**Calculated formation energies for crystals that contain palladium**

Calculations with PBE in CP2K gave the formation energies listed here. The table holds 15 crystals that contain palladium. The mean atomic mass does not depend on the method. It follows from the formula.

| crystal | structure | mean atomic mass (u) | formation energy (eV/atom) |
|---|---|---|---|
| PdPtIr2Si4 | Pm | 100 | -0.675 |
| Pd2PtRuSi4 | Pm | 78 | -0.583 |
| Pd5Pt3Si4Ge4 | Cm | 95 | -0.534 |
| La7Pd3 | P6_3mc | 129 | -0.501 |
| Pd5Pt3Ge8 | Pm | 106 | -0.453 |
| LiMgHgPd | F-43m | 85 | -0.441 |
| PdPtRu3Si5 | P4mm | 75 | -0.407 |
| NiPd3Ge4 | Pm | 84 | -0.353 |
| MnPd | CsCl type | 81 | -0.341 |
| CoPdRuSi6 | P3m1 | 48 | -0.315 |
| NiPd2RuSi8 | Cm | 50 | -0.295 |
| PdBi | P2_1/c | 158 | -0.226 |
| Ta6PdPt | P4/mmm | 173 | -0.200 |
| CoPdSi2Ge2 | R-3m | 61 | -0.183 |
| AuPd | R-3m | 152 | -0.061 |

In this table, mean atomic mass and formation energy show no clear relation. AuPd has the highest formation energy, at -0.061 eV/atom. PdPtIr2Si4 has the lowest, at -0.675 eV/atom.